### Density of states near the Fermi level, surface energy, mean nearest-neighbour distance and work function of films with (001) faces that contain bismuth

Below you find the density of states near the Fermi level, surface energy, mean nearest-neighbour distance and work function of 8 films with (001) faces that contain bismuth. None of these values were measured. They were calculated with PBEsol in VASP.

\begin{tabular}{lrrrrrr}
\hline
crystal & crystal structure & film & DOS within 0.2 eV of the Fermi level (states/eV per atom) & surface energy (J/m²) & mean nearest-neighbour distance (Å) & work function (eV) \\
\hline
Ba2BiSb2(001) & Immm & 10.0 Å & 0.514 & 0.7 & 3.29 & 1.51 \\
LaBi(001) & rock salt & 19.7 Å & 0.129 & 0.5 & 3.24 & 3.89 \\
Ni3Bi4(001) & C2/m & 16.3 Å & 0.597 & 0.4 & 2.61 & 4.19 \\
YBi(001) & rock salt & 12.5 Å & 0.141 & 0.6 & 3.08 & 4.09 \\
LuBi(001) & rock salt & 9.2 Å & 0.152 & 0.6 & 3.01 & 3.92 \\
ScBi(001) & rock salt & 18.0 Å & 0.200 & 0.6 & 2.94 & 4.22 \\
CaBi2(001) & Cmcm & 4.5 Å & 0.823 & 0.6 & 3.06 & 3.71 \\
Ni3Sn2Bi2(001) & C2/m & 15.7 Å & 0.509 & 0.8 & 2.60 & 4.18 \\
\hline
\end{tabular}

Let us start with the work function. ScBi(001) has the largest work function in the table, at 4.22 eV. Ba2BiSb2(001) has the smallest, at 1.51 eV. A pattern appears when we sort by mean nearest-neighbour distance. As the mean nearest-neighbour distance becomes larger, the work function mostly becomes smaller. Some crystals may break the pattern. Take ScBi(001) and Ni3Sn2Bi2(001) as a counterexample. Their mean nearest-neighbour distance values are 2.94 Å and 2.60 Å. Their work function values are 4.22 eV and 4.18 eV. So ScBi(001) has the larger mean nearest-neighbour distance, but its work function is larger.